A table of Fermi velocity and net spin moment per atom for crystals that contain iron

The Fermi velocity and net spin moment per atom shown for these 8 crystals that contain iron are calculated values, obtained with PBEsol in SIESTA. The atomic positions and cell shapes were taken from PBE relaxations done beforehand. No calculation is behind the mean atomic mass. The formula of each crystal determines it.

```
crystal	structure	mean Fermi velocity (×10⁵ m/s)	net moment per atom (μB)	mean atomic mass (u)
Fe2Ru	Fmmm	3.31	1.917	70.92
Fe3Pt	Cu3Au type	3.14	2.158	90.65
FeO	rock salt	3.02	2.000	35.92
FeCo2Si	Heusler	2.79	1.358	50.45
FeSb	NiAs type	2.70	0.734	88.80
FeNi3	Fm-3m	2.43	1.133	57.98
FeNi2Rh	P3m1	2.07	1.138	69.04
FeCuSO	P3m1	1.86	1.089	41.86
```

No other crystal in the table reaches the net spin moment per atom of Fe3Pt, 2.158 μB, and none falls below that of FeSb, 0.734 μB. In most rows, Fermi velocity and net spin moment per atom move together: a higher Fermi velocity usually comes with a larger net spin moment per atom. FeSb and FeNi2Rh do not fit the pattern. The Fermi velocity of FeSb, 2.70 ×10⁵ m/s, is higher than that of FeNi2Rh, 2.07 ×10⁵ m/s, but its net spin moment per atom is smaller: 0.734 μB versus 1.138 μB.